All 8 crystals that contain lead in the table were run with PBEsol in the unnamed plane-wave code, and the columns give elastic constant C33 and Young's modulus.

| crystal | C33 (GPa) | Young's modulus (GPa) |
|---|---|---|
| Ba2TiPbO6 (P4/mmm) | 263.3 | 215 |
| GePb (wurtzite) | 77.0 | 50 |
| CdPbTeSe (R3m) | 75.9 | 58 |
| Pb3SeS2 (I4/mmm) | 143.8 | 80 |
| Pb5Br8Cl2 (P4/n) | 36.5 | 35 |
| ZrTiPb2O6 (P4mm) | 111.6 | 120 |
| Au2Pb (I4_1/amd) | 129.7 | 67 |
| Ba2SnPbO6 (P4/mmm) | 249.0 | 198 |

Ba2TiPbO6 has the highest Young's modulus here (215 GPa), and Pb5Br8Cl2 the lowest (35 GPa). By and large, the Young's modulus is higher for crystals whose elastic constant C33 is higher. GePb goes against this: its elastic constant C33 is higher than that of CdPbTeSe (77.0 GPa against 75.9 GPa), yet its Young's modulus is lower, 50 GPa against 58 GPa. Mean Young's modulus: 178 GPa for the 3 crystals that contain oxygen, 58 GPa for all the others.